## Platinum-doped crystals: density of states near the Fermi level and change in volume per atom

This page gathers density of states near the Fermi level and change in volume per atom for 16 platinum-doped crystals. None of these numbers are measured. They come from r2SCAN calculations run in the unnamed code.

| crystal | crystal structure | defect | DOS within 0.4 eV of the Fermi level (states/eV per atom) | change in volume (%) |
|---|---|---|---|---|
| MoP | WC type | Pt-doped, cell of 36 atoms | 0.37 | 0.569 |
| NiPdSiGe | P2_1 | Pt-doped, cell of 32 atoms | 0.32 | 1.764 |
| AgPd2Sn | P4/mmm | Pt-doped, cell of 32 atoms | 0.47 | 0.062 |
| V3Ir | Pm-3n | Pt-doped, cell of 32 atoms | 0.77 | 0.229 |
| MoN | P6_3mc | Pt-doped, cell of 48 atoms | 0.36 | 0.869 |
| LaInCu2 | Heusler | Pt-doped, cell of 32 atoms | 0.44 | 0.565 |
| Os | hcp | Pt-doped, cell of 36 atoms | 0.56 | 0.195 |
| IrGe4 | P3_121 | Pt-doped, cell of 30 atoms | 0.20 | 0.374 |
| MgRh6As4 | P-6m2 | Pt-doped, cell of 33 atoms | 0.44 | 0.601 |
| WSi2 | I4/mmm | Pt-doped, cell of 48 atoms | 0.12 | 0.482 |
| CoPdIr2Si8 | Cmmm | Pt-doped, cell of 24 atoms | 0.22 | 0.427 |
| ThNi2 | cubic Laves | Pt-doped, cell of 24 atoms | 0.96 | 1.548 |
| Cr3Rh | Pm-3n | Pt-doped, cell of 32 atoms | 1.36 | 0.420 |
| NbN | WC type | Pt-doped, cell of 36 atoms | 0.13 | 0.487 |
| W | bcc | Pt-doped, cell of 32 atoms | 0.49 | -0.034 |
| Pd2Si | P-62m | Pt-doped, cell of 27 atoms | 0.21 | 0.220 |

Pt-doped Cr3Rh comes out on top in density of states near the Fermi level, at 1.36 states/eV per atom, while Pt-doped WSi2 sits at the bottom with 0.12 states/eV per atom. We do not see any clear link between change in volume per atom and density of states near the Fermi level for these crystals. Pt-doped CoPdIr2Si8 and Pt-doped Cr3Rh have nearly the same change in volume per atom (0.427 % and 0.420 %), but their density of states near the Fermi level differs clearly: 0.22 states/eV per atom against 1.36 states/eV per atom.